### How point defects in crystals that contain tellurium compare in outward shift of the neighbours, maximum shift of a host atom, maximum gap near the Fermi level and defect formation energy

This table gathers 11 point defects in crystals that contain tellurium and gives the outward shift of the neighbours, maximum shift of a host atom, maximum gap near the Fermi level and defect formation energy of each, as PBE predicts them in VASP.

```
crystal     crystal structure                                                                       defect  mean outward shift of neighbours (Å)  max. shift of a host atom (Å)  max. gap near the Fermi level (eV)  defect formation energy (eV)
Cd6Te2SeS3               P3m1                                    S vacancy (site 1 of 3), cell of 35 atoms                                 0.059                           0.86                                0.32                         2.449
SnTe                rock salt                                                 Te vacancy, cell of 31 atoms                                −0.176                           0.60                                0.27                         1.216
Mg3TeSeS                 P3m1                                                 Te vacancy, cell of 53 atoms                                −0.297                           0.58                                1.39                         2.651
WTe2                        –                                    W-on-Te antisite, sheet, cell of 36 atoms                                 0.223                           0.25                                0.85                         4.715
LiSbTe2                  R-3m  Sb-on-Te antisite, −1% biaxial strain in the (0001) plane, cell of 28 atoms                                 0.010                           0.15                                0.74                         0.911
Pb2TeSe                  R-3m                                          Te-on-Se antisite, cell of 32 atoms                                 0.091                           0.10                                0.58                         0.378
Cs3TeF                  Pm-3m                                                 Te vacancy, cell of 34 atoms                                 0.081                           0.10                                1.63                         3.805
TeSe5                      P1                                          Se-on-Te antisite, cell of 30 atoms                                −0.069                           0.08                                0.72                         0.042
HfTeSe                      –                                   Te-on-Se antisite, sheet, cell of 36 atoms                                 0.046                           0.07                                0.41                         0.659
MgCdTe2                   R3m                                          Mg-on-Cd antisite, cell of 28 atoms                                −0.044                           0.05                                1.37                        −0.842
Sb2Te3                      –                                   Te-on-Sb antisite, sheet, cell of 35 atoms                                −0.003                           0.04                                0.51                         0.779
```

- The defect formation energy ranges from −0.842 eV for the Mg-on-Cd antisite in MgCdTe2 up to 4.715 eV for the W-on-Te antisite in WTe2.
- Where the maximum shift of a host atom is larger, the defect formation energy tends to be higher too.
- With a maximum shift of a host atom of 0.86 Å, the S vacancy in Cd6Te2SeS3 outranks the W-on-Te antisite in WTe2 at 0.25 Å. Its defect formation energy, however, comes out lower: 2.449 eV for the S vacancy in Cd6Te2SeS3 against 4.715 eV for the W-on-Te antisite in WTe2.
- Compare the Te vacancy in SnTe with the Te vacancy in Cs3TeF and the rule fails again. The maximum shift of a host atom is larger for the Te vacancy in SnTe, 0.60 Å rather than 0.10 Å. The defect formation energy, however, is lower for the Te vacancy in SnTe: 1.216 eV, where the Te vacancy in Cs3TeF has 3.805 eV.